Below are 13 crystals that contain phosphorus. For each, the table gives volume per atom and maximum atomic spin moment as calculated with PBE in VASP 6.6.1.

```
crystal      structure  volume per atom (Å³)  max. spin moment of an atom (μB)
Y6V6P17           Fmm2                 18.73                              1.69
ScMnP           I4_1md                 16.07                              2.44
Co2Cu7P3         P-3c1                 12.54                              0.00
Mn3Co4WP4           Pm                 11.57                              2.92
Zr2CoP2       P6_3/mmc                 16.10                              0.00
HfMn2P        I4_1/amd                 13.26                              0.00
Cr2FeSi2P10     P2_1/c                 15.60                              1.74
Na6MnSi3P       P6_3mc                 24.42                              1.06
AlFe6PN2         I-42m                 10.20                              1.71
FeNiW4P6          C2/m                 14.06                              0.00
Ni2SnP            Pnma                 14.82                              0.00
Rb7MnP4         Pmn2_1                 34.75                              2.13
Cd3NiCuP10         R3m                 19.52                              0.00
```

In this table, maximum atomic spin moment and volume per atom show no clear relation. Mean maximum atomic spin moment: 0.00 μB for the 3 crystals that contain nickel, 1.37 μB for the rest.